Below, 8 point defects in crystals that contain silicon are listed together with their gap between filled and empty levels and defect formation energy. All values were obtained from calculations with r2SCAN in GPAW 26.7.0.

\begin{tabular}{lrrrr}
\hline
crystal & crystal structure & defect & gap between filled and empty levels (eV) & defect formation energy (eV) \\
\hline
Si7Ge2C3 & Cm & C vacancy (site 2 of 3), cell of 35 atoms & 0.00 & 0.7 \\
Ti2Pt2SiGe & R3m & Si vacancy, cell of 23 atoms & 0.00 & 4.1 \\
W2MoSi6 & C222 & W-on-Mo antisite, cell of 36 atoms & 0.00 & 0.6 \\
Si2Te & – & Si-on-Te antisite, sheet, cell of 24 atoms & 0.03 & 1.4 \\
ZrSi5N8 & I-4 & Si vacancy (site 1 of 2), cell of 27 atoms & 0.61 & 7.9 \\
Si5Ge7N16 & P1 & N interstitial, cell of 29 atoms & 1.19 & 4.9 \\
Ge2SiN4 & P2\_1/m & Si-on-Ge antisite (site 2 of 2), cell of 28 atoms & 3.54 & -2.5 \\
Si5GeSn2 & Cmm2 & Sn vacancy, cell of 31 atoms & 0.04 & 2.5 \\
\hline
\end{tabular}

No clear relation between the defect formation energy and the gap between filled and empty levels is apparent in this table. The defect formation energy ranges from -2.5 eV for the Si-on-Ge antisite in Ge2SiN4 to 7.9 eV for the Si vacancy in ZrSi5N8. Only neutral defects are considered, and the exchange of atoms is taken to be with the pure elements.